We calculated the degree of spin polarisation near the Fermi level, maximum atomic spin moment and density of states near the Fermi level of 10 crystals that contain cobalt with vdW-DF. The calculations were run in SIESTA. The results are in the table. The structures used here come from an earlier relaxation with PBEsol. The mean atomic mass is not a calculated result. It follows from the formula.

\begin{tabular}{lrrrr}
\hline
crystal & degree of spin polarisation (\%) & max. spin moment of an atom (μB) & mean atomic mass (u) & DOS within 0.2 eV of the Fermi level (states/eV per atom) \\
\hline
KNaCoF4 (I4mm) & 99.76 & 2.669 & 28 & 0.72 \\
KLaCo2O6 (P4/mmm) & 72.95 & 1.684 & 39 & 0.69 \\
CoNi6 (C2/m) & 76.27 & 1.650 & 59 & 1.31 \\
Co2NiIr (P2\_1/m) & 21.63 & 1.627 & 92 & 1.27 \\
CoCu3 (Pmm2) & 54.83 & 1.399 & 62 & 0.81 \\
KYCo2O6 (P4/mmm) & 39.17 & 1.295 & 34 & 0.65 \\
InCoNi (P3m1) & 45.78 & 0.993 & 77 & 0.98 \\
CoNi2PtMo4 (P4/mmm) & 2.12 & 0.658 & 94 & 0.85 \\
CoNiB (Fmmm) & 17.61 & 0.606 & 43 & 0.80 \\
Co3Si2Ge (Cmmm) & 49.30 & 0.529 & 51 & 0.84 \\
\hline
\end{tabular}

The density of states near the Fermi level is highest for CoNi6, at 1.31 states/eV per atom. It is lowest for KYCo2O6, at 0.65 states/eV per atom. Crystals with a higher density of states near the Fermi level mostly have a higher mean atomic mass as well. This is a trend, not a strict rule.

The trend does not hold for CoNi6 and CoNi2PtMo4. CoNi6 has a density of states near the Fermi level of 1.31 states/eV per atom and CoNi2PtMo4 one of 0.85 states/eV per atom. Still, the mean atomic mass of CoNi6 is lower: 59 u against 94 u. A similar density of states near the Fermi level does not mean a similar mean atomic mass. CoNi2PtMo4 and Co3Si2Ge have 0.85 states/eV per atom and 0.84 states/eV per atom for density of states near the Fermi level. For mean atomic mass they have 94 u and 51 u. 5 crystals in the table contain nickel. Their mean density of states near the Fermi level is 1.04 states/eV per atom. The other crystals have a mean density of states near the Fermi level of 0.74 states/eV per atom.